Electron affinity, surface energy and minimum direct gap across films that contain phosphorus

The 11 films that contain phosphorus in the table below are compared by their electron affinity, surface energy and minimum direct gap. Every entry is a calculated value, obtained with PBEsol as implemented in VASP 6.6.1.

```
crystal            crystal structure    film  electron affinity (eV)  surface energy (J/m²)  minimum direct gap (eV)
Ga3SbP2(11-20)                  P3m1   8.0 Å                    4.12                  0.599                     1.20
Al6Sb3AsP2(010)                   Cm  18.6 Å                    4.42                  0.619                     0.84
AlGaIn2P4(010)                    Cm   8.0 Å                    3.86                  0.651                     1.84
GaP(10-10)                  wurtzite  16.6 Å                    3.90                  0.754                     1.39
AlGa4As3P2(11-20)                R3m   5.9 Å                    5.00                  0.812                     0.44
Al2GaAsP2(010)                  Imm2   7.8 Å                    4.37                  0.876                     1.57
Al4AsP3(010)                      Cm   7.8 Å                    4.45                  0.920                     1.45
Ge2PNO(010)                       Cc   9.3 Å                    4.48                  0.931                     1.25
TaPO5(100)                    P4/nmm   9.7 Å                    5.09                  1.407                     2.69
Al5AsP4(100)                     I-4  13.1 Å                    4.75                  1.530                     0.87
BPC2(110)                     P222_1  11.4 Å                    4.68                  2.090                     0.40
```

The spread in electron affinity is bounded by AlGaIn2P4(010), at 3.86 eV, and TaPO5(100), at 5.09 eV. Broadly speaking, electron affinity and surface energy increase together in this table. The tendency does not hold everywhere. For AlGa4As3P2(11-20), the electron affinity is 5.00 eV, above the 4.48 eV of Ge2PNO(010), but the surface energy of AlGa4As3P2(11-20), 0.812 J/m², is lower than that of Ge2PNO(010), 0.931 J/m². One more counterexample is found in Ga3SbP2(11-20) and AlGaIn2P4(010). Even though Ga3SbP2(11-20) has the larger electron affinity of the two (4.12 eV versus 3.86 eV), the surface energy of Ga3SbP2(11-20) is lower, at 0.599 J/m² compared with 0.651 J/m². For the 5 members of the table that contain gallium, the mean electron affinity comes to 4.25 eV. The other crystals reach a mean of 4.64 eV.